What follows is a table of outward shift of the neighbours, maximum gap near the Fermi level and maximum shift of a host atom for 16 oxygen vacancies, all of it calculated with r2SCAN+D3(BJ) in the unnamed code.

| crystal | crystal structure | defect | mean outward shift of neighbours (Å) | max. gap near the Fermi level (eV) | max. shift of a host atom (Å) |
|---|---|---|---|---|---|
| Ca2PtO4 | Pbam | O vacancy (next to 4 Ca and 1 Pt), cell of 27 atoms | -0.012 | 1.25 | 0.239 |
| Ti3GeO8 | C2/m | O vacancy (site 1 of 3), cell of 47 atoms | 0.061 | 1.27 | 0.318 |
| AlGaIn2O6 | P-6m2 | O vacancy (next to 1 Al), cell of 29 atoms | 0.168 | 1.28 | 0.168 |
| AlIn2Cu3O6 | C2/m | O vacancy (next to 2 Al, 1 Cu and 1 In), cell of 35 atoms | -0.064 | 1.49 | 0.674 |
| SnPbO3 | Cmcm | O vacancy (site 2 of 2), cell of 29 atoms | 0.007 | 1.52 | 0.285 |
| HgO | Pnma | O vacancy, cell of 31 atoms | -0.282 | 1.78 | 0.402 |
| GaBiO3 | R3c | O vacancy, cell of 29 atoms | -0.055 | 1.99 | 0.527 |
| GeO2 | P4_2/mnm | O vacancy, cell of 47 atoms | -0.024 | 2.34 | 0.151 |
| AgCNO | Cmcm | O vacancy, cell of 31 atoms | -0.053 | 2.54 | 1.296 |
| TaInO4 | P2/c | O vacancy (next to 1 In and 2 Ta), cell of 23 atoms | -0.138 | 2.57 | 0.677 |
| MgZnO2 | P3m1 | O vacancy (next to 1 Mg and 3 Zn), cell of 35 atoms | -0.138 | 2.59 | 0.240 |
| Mg2Al3GaO8 | R-3m | O vacancy (next to 3 Al and 1 Mg), cell of 27 atoms | -0.039 | 2.77 | 0.148 |
| BaY2O4 | spinel | O vacancy, cell of 27 atoms | 0.081 | 2.78 | 0.105 |
| K3NbO8 | I-42m | O vacancy (5-fold site), cell of 23 atoms | -0.618 | 3.24 | 0.618 |
| La5YO9 | Cm | O vacancy (site 4 of 9), cell of 44 atoms | 0.082 | 3.47 | 0.134 |
| Si3SnO8 | C2/m | O vacancy (next to 2 Si and 1 Sn), cell of 47 atoms | -0.065 | 3.97 | 0.439 |

- The outward shift of the neighbours and the maximum shift of a host atom largely move against each other: the larger the one, the smaller the other, as a rule.
- The O vacancy in AgCNO and the O vacancy in HgO break the pattern. With -0.053 Å, the O vacancy in AgCNO has the larger outward shift of the neighbours (against -0.282 Å for the O vacancy in HgO), while its maximum shift of a host atom of 1.296 Å is larger than the 0.402 Å of the O vacancy in HgO.
- Of all the crystals in the table, the O vacancy in AlGaIn2O6 has the largest outward shift of the neighbours, 0.168 Å. The smallest outward shift of the neighbours, -0.618 Å, belongs to the O vacancy in K3NbO8.